### A table of crystals that contain niobium with formation energy and mean nearest-neighbour distance

This table lists 9 crystals that contain niobium. For each one it gives the formation energy and mean nearest-neighbour distance. All values were calculated with PBE in Quantum ESPRESSO.

| crystal | structure | formation energy (eV/atom) | mean nearest-neighbour distance (Å) |
|---|---|---|---|
| NbV3O8 | Cmmm | -2.4388 | 1.95 |
| Ba3SrSc2Nb2O12 | P4mm | -3.0681 | 2.18 |
| Ti2Ta3NbC6 | C2 | -0.7813 | 2.20 |
| NbSnPb2O6 | P4/mmm | -1.6267 | 2.20 |
| NbSi2 | P6_222 | -0.5603 | 2.59 |
| Nb2VSn | Ama2 | -0.1086 | 2.64 |
| Hf2TaNbV8 | R3m | -0.0216 | 2.67 |
| TiTa2NbAl12 | Pmmm | -0.3690 | 2.72 |
| Nb3Sb | Pm-3n | -0.2878 | 2.72 |

Compare Ba3SrSc2Nb2O12 and Ti2Ta3NbC6. The mean nearest-neighbour distance is almost the same, 2.18 Å and 2.20 Å. The formation energy isn't: -3.0681 eV/atom against -0.7813 eV/atom. Now compare the mean nearest-neighbour distance with the formation energy. A larger mean nearest-neighbour distance mostly comes with a higher formation energy. Here's an exception. The mean nearest-neighbour distance of TiTa2NbAl12, 2.72 Å, is larger than the 2.64 Å of Nb2VSn. Even so, the formation energy of TiTa2NbAl12 is lower: -0.3690 eV/atom, where Nb2VSn has -0.1086 eV/atom.